I run PBE calculations in GPAW for 12 crystals of space group Pnma that contain sulfur, and the table shows the resulting formation energy and band gap. Unlike the other columns, the mean atomic mass follows directly from the formula.

| crystal | mean atomic mass (u) | formation energy (eV/atom) | band gap (eV) |
|---|---|---|---|
| AgBiS | 116.30 | −0.07 | 0.000 |
| AuAsS | 101.32 | 0.03 | 0.000 |
| AgAsS | 71.62 | −0.09 | 0.000 |
| PbAs2S4 | 69.33 | −0.24 | 0.784 |
| CuSbS2 | 62.36 | −0.26 | 0.767 |
| SrSnS3 | 60.50 | −1.03 | 0.834 |
| SnAs2S4 | 56.68 | −0.21 | 0.696 |
| Sr2ZnS3 | 56.13 | −1.68 | 2.444 |
| MnAsS | 53.97 | −0.27 | 0.000 |
| GeAs2S4 | 50.10 | −0.16 | 0.743 |
| VS | 41.50 | −0.91 | 0.000 |
| Na2S | 26.01 | −1.05 | 2.164 |

The series GeAs2S4 0.743 eV, SnAs2S4 0.696 eV, PbAs2S4 0.784 eV changes one element down a group, yet the band gap goes up at some steps and down at others. As a rule, though not a strict one, a crystal with a higher formation energy has a smaller band gap. GeAs2S4 and MnAsS go against this: GeAs2S4 has the higher formation energy (−0.16 eV/atom against −0.27 eV/atom), yet its band gap is larger, 0.743 eV against 0.000 eV. SrSnS3 and Na2S have nearly the same formation energy, −1.03 eV/atom and −1.05 eV/atom, but their band gap differs clearly: 0.834 eV against 2.164 eV.